For 6 crystals of space group I4_1/amd, the table gives the degree of spin polarisation near the Fermi level, net spin moment per atom and density of states near the Fermi level. These are calculated values, obtained with PBEsol in Quantum ESPRESSO. The mean atomic mass is not a result of the calculations. It follows directly from the formula of each crystal.

| crystal | degree of spin polarisation (%) | net moment per atom (μB) | mean atomic mass (u) | DOS within 0.2 eV of the Fermi level (states/eV per atom) |
|---|---|---|---|---|
| VO2 | 95 | 0.3 | 27.6 | 0.63 |
| MnB | 21 | 0.8 | 32.9 | 0.73 |
| FeB | 70 | 0.7 | 33.3 | 0.70 |
| ZnCuO2 | 9 | 0.1 | 40.2 | 0.57 |
| MoO2 | 55 | 0.6 | 42.6 | 0.53 |
| LiFeSe2 | 68 | 0.7 | 55.2 | 0.94 |

- Crystals with a higher density of states near the Fermi level mostly have a larger net spin moment per atom as well.
- VO2 and MoO2 go against this. Although VO2 has the higher density of states near the Fermi level of the two (0.63 states/eV per atom and 0.53 states/eV per atom), its net spin moment per atom of 0.3 μB is smaller than the 0.6 μB of MoO2.
- The mean net spin moment per atom is 0.3 μB for the 3 crystals that contain oxygen and 0.7 μB for all the others.